## Results for crystals that contain cobalt: formation energies

Using PBEsol in GPAW 26.7.0, we obtain the formation energies of 6 crystals that contain cobalt. The table below lists the results. The mean atomic mass is given by the formula and is not a calculated result.

```
crystal               formation energy (eV/atom)  mean atomic mass (u)
TiCo2NiSi2 (Pmc2_1)                        −0.58                 46.77
TiNbCo4 (Pmma)                             −0.27                 62.75
Ti2TaNbCo12 (I4/mmm)                       −0.27                 67.30
V2CoRuGe2 (Pmn2_1)                         −0.29                 67.86
Fe6Co5Pt (Pmmm)                            −0.02                 68.73
Nb3Co7W3 (R3m)                             −0.16                 95.60
```

The table shows a general tendency for the formation energy to increase along with the mean atomic mass, although not in every case. Compared with TiNbCo4, V2CoRuGe2 has a higher mean atomic mass, 67.86 u against 62.75 u, but a formation energy that is lower, −0.29 eV/atom against −0.27 eV/atom. The formation energy is highest for Fe6Co5Pt, at −0.02 eV/atom, and lowest for TiCo2NiSi2, at −0.58 eV/atom. Splitting the table, we find a mean formation energy of −0.37 eV/atom for the 3 crystals that contain titanium and of −0.16 eV/atom for the rest. The mean atomic mass hardly separates V2CoRuGe2 (67.86 u) from Fe6Co5Pt (68.73 u), yet their formation energy does: −0.29 eV/atom against −0.02 eV/atom.